Results for crystals that contain tungsten: net spin moment per atom and density of states near the Fermi level

The net spin moment per atom and density of states near the Fermi level of 10 crystals that contain tungsten were obtained from WC calculations performed with FLEUR and are collected in the table. The geometries used were obtained from a preceding relaxation with PBEsol.

```
crystal            net moment per atom (μB)  DOS within 0.2 eV of the Fermi level (states/eV per atom)
NbCo4W (F-43m)                         0.00                                                       1.71
TiCo4W (F-43m)                         0.00                                                       1.71
TaCo2Ru2W (Imm2)                       0.11                                                       1.44
Co3Rh3W2 (Amm2)                        0.15                                                       0.72
Cr2WMoN4 (Pmm2)                        0.19                                                       0.65
AlFe2W (Heusler)                       0.22                                                       0.80
Co2WSi (Heusler)                       0.23                                                       1.40
CoNiW2Si2 (R-3m)                       0.23                                                       0.50
Co3Ni3PtW (P-4m2)                      0.39                                                       1.07
CoW (CsCl type)                        0.82                                                       1.80
```

Of all entries, CoW has the highest density of states near the Fermi level and CoNiW2Si2 the lowest, with 1.80 states/eV per atom and 0.50 states/eV per atom respectively. The net spin moment per atom and the density of states near the Fermi level appear to be unrelated within this set.